Table of minimum direct gaps for 8 crystals that contain silver. The calculations were done in SIESTA 5.4.2 with revPBE. Before these calculations, all structures had been relaxed with PBEsol. The mean atomic mass is not a calculated result. It follows directly from the formula.

| crystal | structure | mean atomic mass (u) | minimum direct gap (eV) |
|---|---|---|---|
| NaAgB2H8 | P3m1 | 13.4 | 3.8 |
| KAgB2H8 | P3m1 | 14.7 | 3.6 |
| CuAgB2H8 | P3m1 | 16.8 | 2.9 |
| Y2AgAuO4 | P-6m2 | 68.3 | 2.8 |
| Sc2AgAuO4 | P-6m2 | 57.3 | 2.2 |
| Y3AgTeSeS3 | P-6 | 75.3 | 1.9 |
| K2AgBiI6 | Fm-3m | 115.6 | 1.5 |
| NbAgS3 | R3c | 59.4 | 0.5 |

NaAgB2H8 comes out with the largest minimum direct gap, 3.8 eV. The smallest minimum direct gap belongs to NbAgS3, at 0.5 eV. On the whole, crystals with a larger minimum direct gap have a lower mean atomic mass, though not every pair follows this. Compare Y3AgTeSeS3 with NbAgS3: minimum direct gap is 1.9 eV and 0.5 eV, mean atomic mass is 75.3 u and 59.4 u. So Y3AgTeSeS3 has the larger minimum direct gap but the higher mean atomic mass. The 3 crystals that contain boron have a mean minimum direct gap of 3.4 eV. For the others the mean is 1.8 eV.